All mean nearest-neighbour distance and elastic constant C12 values for the 8 crystals that contain sulfur below were calculated in the unnamed code at the r2SCAN level.

\begin{tabular}{lrr}
\hline
crystal & mean nearest-neighbour distance (Å) & C12 (GPa) \\
\hline
Cd5Se2S3 (I-4m2) & 2.58 & 35.6 \\
TiSF2 (P4/mmm) & 2.04 & 16.0 \\
KCrS2 (R-3m) & 2.62 & 31.3 \\
Sn4Se3S5 (R3m) & 2.61 & 25.0 \\
Sn3SeS2 (P-3m1) & 2.93 & 29.6 \\
ZrSO (P2\_13) & 2.25 & 105.8 \\
CdHgS2 (P-4m2) & 2.55 & 38.2 \\
Cd3SeS2 (P-3m1) & 2.75 & 53.5 \\
\hline
\end{tabular}

The mean nearest-neighbour distance and the elastic constant C12 show no clear relation to each other in this table. Of all the crystals in the table, Sn3SeS2 shows the largest mean nearest-neighbour distance (2.93 Å) and TiSF2 the smallest (2.04 Å).